The minimum optical phonon frequency and lattice parameter a of 12 crystals of space group R3m that contain arsenic were obtained from SevenNet-l3i5+D3(BJ) calculations performed with SevenNet 0.13.0 and are collected in the table. Unlike the other quantities, the mean atomic mass follows from the composition alone and was not obtained from the calculations.

| crystal | min. optical phonon at Γ (cm⁻¹) | a (Å) | mean atomic mass (u) |
|---|---|---|---|
| Ga3In2As4N | 28 | 3.98 | 75.3 |
| As2Te2Se | -43 | 3.98 | 96.8 |
| AlInAs2 | 58 | 4.17 | 72.9 |
| As2Te2S | -76 | 3.94 | 87.4 |
| AlAsO3 | 249 | 5.32 | 30.0 |
| Al5As3P2 | 51 | 3.94 | 42.2 |
| Cd2AsCl | 36 | 4.44 | 83.8 |
| In5AsP4 | 41 | 4.20 | 77.3 |
| Al2AsP | 86 | 3.93 | 40.0 |
| Al5AsP4 | 60 | 3.88 | 33.4 |
| Cd2AsI | 25 | 4.48 | 106.7 |
| As2Te2O | -326 | 3.75 | 84.2 |

The minimum optical phonon frequency ranges from -326 cm⁻¹ for As2Te2O to 249 cm⁻¹ for AlAsO3. A higher mean atomic mass is, in most cases, accompanied by a lower minimum optical phonon frequency. Not every pair fits. For Cd2AsI the mean atomic mass is 106.7 u and the minimum optical phonon frequency is 25 cm⁻¹. For As2Te2O they are 84.2 u and -326 cm⁻¹. The minimum optical phonon frequency of Cd2AsI is higher, although its mean atomic mass is higher. Along the series As2Te2O -326 cm⁻¹, As2Te2S -76 cm⁻¹, As2Te2Se -43 cm⁻¹, obtained by replacing one element with its heavier group homologues, a steady rise in the minimum optical phonon frequency is observed. A mean minimum optical phonon frequency of -148 cm⁻¹ is obtained for the 3 crystals that contain tellurium, compared with 70 cm⁻¹ for the rest. Negative entries in the phonon frequency table denote imaginary frequencies. Their presence indicates that the structure is unstable in the form considered.